The table lists the minimum direct gaps of 7 crystals of space group R3m that contain sulfur, calculated with revPBE+D3(BJ) in Quantum ESPRESSO 7.5. Structure relaxation had been done separately with PBE+D3(BJ). Unlike the other columns, the mean atomic mass is not calculated but taken from the formula.

| crystal | mean atomic mass (u) | minimum direct gap (eV) |
|---|---|---|
| Bi4Te3S3 | 131.5 | 0.317 |
| HgPbS2 | 118.0 | 1.175 |
| InBi3Se3S3 | 107.5 | 0.508 |
| Bi3SbS6 | 94.1 | 0.499 |
| BiSbS3 | 85.4 | 0.437 |
| BiSb3S6 | 76.7 | 0.329 |
| InSbS3 | 66.6 | 0.855 |

The minimum direct gap ranges from 0.317 eV for Bi4Te3S3 to 1.175 eV for HgPbS2. The table shows no clear relation between the minimum direct gap and the mean atomic mass.